Below are density, mean nearest-neighbour distance, formation energy and net spin moment per atom of 9 crystals of space group Pmc2_1. We calculated them with VASP at the PBE level.

```
crystal    density (g/cm³)  mean nearest-neighbour distance (Å)  formation energy (eV/atom)  net moment per atom (μB)
VNiPt2Si2             10.9                               2.3867                       −0.56                     0.304
Ga2FeCo                8.2                               2.5103                       −0.10                     0.680
Ce2InCoAg              8.2                               2.7354                       −0.29                     0.037
FeNiGe2                7.9                               2.3610                       −0.18                     0.260
FeCoB2                 7.2                               1.9595                       −0.37                     0.273
VCo2NiSi2              6.6                               2.3021                       −0.46                     0.318
Al2FeCo                5.6                               2.4650                       −0.30                     0.566
ZnCuO2                 5.5                               1.9866                       −0.87                     0.236
HfVO4                  4.5                               1.8815                       −2.88                     0.167
```

The density ranges from 4.5 g/cm³ for HfVO4 to 10.9 g/cm³ for VNiPt2Si2. The density tends to follow the mean nearest-neighbour distance. Higher values of one mostly come with higher values of the other. Al2FeCo breaks the pattern when set beside FeNiGe2. Its mean nearest-neighbour distance is larger (2.4650 Å against 2.3610 Å). Its density, however, is lower (5.6 g/cm³ against 7.9 g/cm³). 3 crystals in the table contain nickel. Their mean density is 8.5 g/cm³, compared with 6.5 g/cm³ for the remaining ones. VNiPt2Si2 has a mean nearest-neighbour distance of 2.3867 Å and FeNiGe2 one of 2.3610 Å. Their density values, 10.9 g/cm³ and 7.9 g/cm³, lie well apart.